### Density of states near the Fermi level and distance to the site's neighbours of point defects in crystals that contain zirconium

This record gives calculated density of states near the Fermi level and distance to the site's neighbours for 14 point defects in crystals that contain zirconium. The calculations were run in VASP with PBE.

| crystal | crystal structure | defect | DOS within 0.4 eV of the Fermi level (states/eV per atom) | mean distance to neighbours (Å) |
|---|---|---|---|---|
| ZrHf2C3 | Immm | N-doped, cell of 30 atoms | 0.143 | 2.34 |
| ZrAlB4 | Pmmm | 25% Cd, +1% biaxial strain in the (001) plane | 0.165 | 2.55 |
| ZrTe | WC type | 25% Ti | 0.390 | 2.88 |
| ZrTaB2 | R-3m | 12.5% Cl | 0.318 | 2.51 |
| ZrHf6N7 | C2/m | 7.14% Cl | 0.309 | 2.55 |
| Zr4HfN5 | R-3m | 25% Sn | 0.213 | 3.11 |
| ZrFePdSi2 | I-4m2 | Na-doped, cell of 25 atoms | 0.604 | 3.08 |
| ZrTa2C3 | C2/m | 16.7% Sc | 0.281 | 2.30 |
| ZrTi2N3 | Immm | Hf-doped, cell of 30 atoms | 0.432 | 2.20 |
| Zr7HfN8 | I4/mmm | 7.14% Sn | 0.345 | 2.36 |
| ZrAl3 | I4/mmm | 25% Hf | 0.292 | 2.91 |
| ZrAs2 | Pnma | 12.5% Ge | 0.259 | 2.87 |
| ZrHfW4 | F-43m | Nb-doped, cell of 24 atoms | 0.517 | 2.72 |
| ZrGa2 | Cmmm | 12.5% Zn | 0.413 | 2.93 |

Of all entries, Zr4HfN5 with 25% Sn had the largest distance to the site's neighbours (3.11 Å) and Hf-doped ZrTi2N3 the smallest (2.20 Å). Sorting the entries by density of states near the Fermi level did not bring any order into the distance to the site's neighbours.